Calculated volume per atom and density for a set of crystals of two elements

The table below lists the volume per atom and density of 12 crystals of two elements, calculated with GFN1-xTB in tblite. Unlike the other columns, the mean atomic mass comes from the formula alone, not from the calculations.

<table>
<tr><th>crystal</th><th>structure</th><th>mean atomic mass (u)</th><th>volume per atom (Å³)</th><th>density (g/cm³)</th></tr>
<tr><td>V2C</td><td>Fd-3m</td><td>38</td><td>10.89</td><td>5.8</td></tr>
<tr><td>Ge2C</td><td>P3m1</td><td>52</td><td>16.35</td><td>5.3</td></tr>
<tr><td>Si3Ge5</td><td>Cm</td><td>56</td><td>23.41</td><td>4.0</td></tr>
<tr><td>SiGe2</td><td>I-4m2</td><td>58</td><td>23.53</td><td>4.1</td></tr>
<tr><td>SiGe3</td><td>P6_3mc</td><td>61</td><td>23.71</td><td>4.3</td></tr>
<tr><td>Si3Ge13</td><td>P3m1</td><td>64</td><td>23.87</td><td>4.5</td></tr>
<tr><td>Si2Sn</td><td>Cm</td><td>58</td><td>24.76</td><td>3.9</td></tr>
<tr><td>Si5Sn3</td><td>C2/c</td><td>62</td><td>25.53</td><td>4.0</td></tr>
<tr><td>Ge11Sn3</td><td>Cm</td><td>83</td><td>25.81</td><td>5.3</td></tr>
<tr><td>Ge3Sn</td><td>R3m</td><td>84</td><td>26.19</td><td>5.3</td></tr>
<tr><td>WS3</td><td>P6/mmm</td><td>70</td><td>27.64</td><td>4.2</td></tr>
<tr><td>Ge3Sn5</td><td>Cm</td><td>101</td><td>29.57</td><td>5.7</td></tr>
</table>

Of all the crystals in the table, Ge3Sn5 has the largest volume per atom (29.57 Å³) and V2C has the smallest volume per atom (10.89 Å³). In this set, a larger volume per atom generally comes with a higher mean atomic mass, although the relation is not strict. The trend has exceptions. Si2Sn has a larger volume per atom than SiGe3 (24.76 Å³ against 23.71 Å³), yet its mean atomic mass, 58 u, is lower than that of SiGe3, 61 u. Mean volume per atom: 26.37 Å³ for the 5 crystals that contain tin, 21.34 Å³ for all others.